### Density, volume per atom and elastic constant C44 of elemental crystals

This memo covers 11 elemental crystals. For each one the table gives the density, volume per atom and elastic constant C44, calculated with TPSS in VASP 6.6.1.

| crystal | structure | density (g/cm³) | volume per atom (Å³) | C44 (GPa) |
|---|---|---|---|---|
| In | fcc | 7.3 | 26.11 | 13.4 |
| Rh | fcc | 12.4 | 13.75 | 204.8 |
| Ir | fcc | 22.3 | 14.34 | 275.8 |
| Au | fcc | 18.7 | 17.46 | 40.7 |
| W | bcc | 19.1 | 15.99 | 160.0 |
| Bi | Pm-3m | 10.1 | 34.45 | 4.1 |
| Al | fcc | 2.8 | 16.13 | 39.2 |
| Ge | Pm-3m | 6.6 | 18.36 | 2.1 |
| Pd | fcc | 11.9 | 14.88 | 77.5 |
| Sb | Pm-3m | 6.8 | 29.62 | 8.3 |
| Ta | bcc | 16.8 | 17.89 | 90.7 |

I find the highest elastic constant C44 for Ir, 275.8 GPa, and the lowest elastic constant C44 for Ge, 2.1 GPa. The data show an inverse link between volume per atom and elastic constant C44, although some crystals may not follow it. I find that Sb and Ge break the tendency. Sb has the larger volume per atom (29.62 Å³ to 18.36 Å³), while its elastic constant C44, 8.3 GPa, is higher than that of Ge, 2.1 GPa. W and Al differ little in volume per atom (15.99 Å³ versus 16.13 Å³) and clearly in elastic constant C44 (160.0 GPa versus 39.2 GPa).